Below are 12 crystals that contain strontium. The columns give their maximum lasting d-shell moment and Sommerfeld coefficient. These values come from PBEsol+DMFT calculations in w2dynamics. The geometry of each crystal was first relaxed with r2SCAN. The DMFT results are for the paramagnetic state at 600 K. The mean atomic mass is a property of the formula. The calculations do not produce it.

| crystal | structure | max. lasting moment of a d shell (μB) | mean atomic mass (u) | Sommerfeld coefficient γ (mJ/(K²·mol of atoms)) |
|---|---|---|---|---|
| SrCuPbO3 | C2/c | 0.10 | 68 | 0.2 |
| Sr2CuS3 | Immm | 0.01 | 56 | 0.3 |
| Sr2CuSO2 | Immm | 0.02 | 50 | 0.3 |
| Sr2CuS2O | Immm | 0.01 | 53 | 0.5 |
| SrLaTi2O6 | I-42m | 0.19 | 42 | 1.1 |
| Sr3Ca3V4O14 | Cmmm | 0.56 | 34 | 1.3 |
| SrLaNb2O6 | I-42m | 0.29 | 51 | 1.4 |
| SrVO3 | cubic perovskite | 0.40 | 37 | 1.6 |
| Sr2LiRuO6 | I4/m | 0.47 | 38 | 2.0 |
| BaSrCu6O8 | Immm | 0.46 | 46 | 3.1 |
| BaSrRu2O6 | Imm2 | 1.15 | 52 | 7.2 |
| SrRuO3 | cubic perovskite | 1.07 | 47 | 7.7 |

- The Sommerfeld coefficient mostly grows with the maximum lasting d-shell moment. A few crystals may break this pattern.
- SrCuPbO3 and Sr2CuS2O go against this tendency. SrCuPbO3 has the larger maximum lasting d-shell moment, 0.10 μB against 0.01 μB. Yet its Sommerfeld coefficient is smaller, 0.2 mJ/(K²·mol of atoms) against 0.5 mJ/(K²·mol of atoms).
- Sr3Ca3V4O14 and SrVO3 are also an exception. Sr3Ca3V4O14 has the larger maximum lasting d-shell moment, with 0.56 μB against 0.40 μB. Yet its Sommerfeld coefficient is smaller, with 1.3 mJ/(K²·mol of atoms) against 1.6 mJ/(K²·mol of atoms).
- The mean maximum lasting d-shell moment is 0.90 μB for the 3 crystals that contain ruthenium. It is 0.23 μB for the others.